# Worked example with crystals of space group C2/m and their mean nearest-neighbour distance and formation energy

We calculated the mean nearest-neighbour distance and formation energy for 12 crystals of space group C2/m and collected the results in the table below. The method was SevenNet-0, and the program was SevenNet 0.13.0.

| crystal | mean nearest-neighbour distance (Å) | formation energy (eV/atom) |
|---|---|---|
| MgAl5 | 2.85 | 0.02 |
| Nb2Mo3 | 2.75 | -0.17 |
| Li2CO3 | 1.56 | -1.85 |
| VP2 | 2.37 | -0.64 |
| Ti2Ta3C5 | 2.19 | -0.81 |
| In2Si2O7 | 1.73 | -2.28 |
| ZrTi5N6 | 2.12 | -1.75 |
| FePt3 | 2.67 | -0.09 |
| Sc2Ge2O7 | 1.82 | -2.59 |
| LuInO3 | 2.13 | -2.59 |
| CuAu3Sn4 | 2.76 | -0.16 |
| ZrHf3Ti2N6 | 2.18 | -1.77 |

We split the table into two groups. The 4 crystals that contain oxygen had a mean formation energy of -2.33 eV/atom, and the rest had a mean of -0.67 eV/atom. The mean nearest-neighbour distance and the formation energy tended to move together. Crystals whose mean nearest-neighbour distance was larger mostly had a formation energy that was higher. The trend did not hold for every pair. LuInO3 had the larger mean nearest-neighbour distance (2.13 Å against 1.56 Å), yet its formation energy (-2.59 eV/atom) was lower than that of Li2CO3 (-1.85 eV/atom).